Calculations with PET-OMAD-S+D3(BJ) in UPET 0.3.1 gave the density and volume per atom shown here for 6 crystals of space group F-43m. The mean atomic mass follows directly from the formula of each crystal and is not a result of the calculations.

| crystal | mean atomic mass (u) | density (g/cm³) | volume per atom (Å³) |
|---|---|---|---|
| BaSrZnWO6 | 57.02 | 7.5 | 12.61 |
| NaSrHfBiO6 | 59.41 | 7.2 | 13.62 |
| CsKPtF6 | 53.45 | 5.1 | 17.38 |
| CsKPdF6 | 43.60 | 4.2 | 17.22 |
| CsKNiF6 | 38.30 | 3.8 | 16.59 |
| Mg2SeS | 39.91 | 2.8 | 23.52 |

Across the table, the volume per atom ranges from 12.61 Å³ for BaSrZnWO6 to 23.52 Å³ for Mg2SeS. A higher density mostly goes with a smaller volume per atom in this set. The tendency does not hold in every case. Compare CsKPtF6 and CsKNiF6: the former has the higher density (5.1 g/cm³ against 3.8 g/cm³), but its volume per atom is larger (17.38 Å³ against 16.59 Å³). CsKPtF6 is denser than CsKNiF6 although its volume per atom is larger. The reason is the mean atomic mass: 53.45 u for CsKPtF6 against 38.30 u for CsKNiF6. Going down the group, the volume per atom grows steadily: CsKNiF6 16.59 Å³, CsKPdF6 17.22 Å³, CsKPtF6 17.38 Å³.